This table gathers calculated values of effective electron mass and effective hole mass for 11 crystals that contain selenium. The calculations used PBE and were run in CP2K. The geometries used here come from earlier relaxations with PBEsol. We list the mean atomic mass for reference. It follows from the formula.

```
crystal,structure,electron mass (mₑ),hole mass (mₑ),mean atomic mass (u)
Mg8SeS7,P3m1,0.25,0.686,31
SnSeO4,Cmmm,0.44,0.663,44
MgSc2Se4,spinel,0.41,0.405,61
Y3BiSeSO4,Amm2,0.97,1.335,65
Zn4Cd3Se3S4,R3m,0.11,0.405,69
CaGeSe3,R3c,0.59,0.542,70
Sr4Se3S,Pm-3m,0.36,0.418,77
Zn2Cd2TeSe2S,P3m1,0.09,0.210,84
Zn5Te4Se,I-4,0.09,0.198,92
MgCd4Hg3Se4S4,P3m1,0.05,0.146,95
Cd10Te8SeS,Pm,0.06,0.141,113
```

The effective hole mass and the effective electron mass broadly rise together: where the effective hole mass is larger, the effective electron mass is mostly larger. Mg8SeS7 and MgSc2Se4 go against this trend: Mg8SeS7 has the larger effective hole mass of the two (0.686 mₑ against 0.405 mₑ), yet its effective electron mass is smaller (0.25 mₑ against 0.41 mₑ).

The mean effective electron mass comes to 0.08 mₑ across the 4 crystals that contain cadmium, and to 0.44 mₑ across the others. Among these crystals, Y3BiSeSO4 has the largest effective electron mass (0.97 mₑ) and MgCd4Hg3Se4S4 the smallest (0.05 mₑ).